**Table of net spin moments per atom for crystals that contain sulfur**

For 13 crystals that contain sulfur, the table lists net spin moments per atom as calculated at the HSE06 level in the unnamed code. The geometries come from a prior relaxation with rVV10. I did not calculate the mean atomic mass. It follows from the chemical formula.

```
crystal	structure	mean atomic mass (u)	net moment per atom (μB)
Fe2P2Se3S3	Cm	50.7	0.80
CrS2	P-3m1	38.7	0.71
MnPS4	C2/m	35.7	0.67
ReSnSe2S2	P-3m1	87.8	0.50
V3WTe4S4	P3m1	81.3	0.28
Re2TeSeS2	P3m1	107.2	0.22
Pt2MoS6	C2/m	75.4	0.22
CoPS3	C2/m	37.2	0.20
VSnS4	C2/m	49.6	0.17
VMoSe3S	P3m1	69.3	0.17
Ti2VSe2S4	P3m1	48.1	0.12
Mn2SeS	P4mm	55.2	0.00
ZnCoS2	P-4m2	47.1	0.00
```

Taking only the 3 crystals that contain phosphorus, the mean net spin moment per atom is 0.56 μB, compared with 0.24 μB for all other entries. Sorting by net spin moment per atom does not bring the mean atomic mass into any clear order.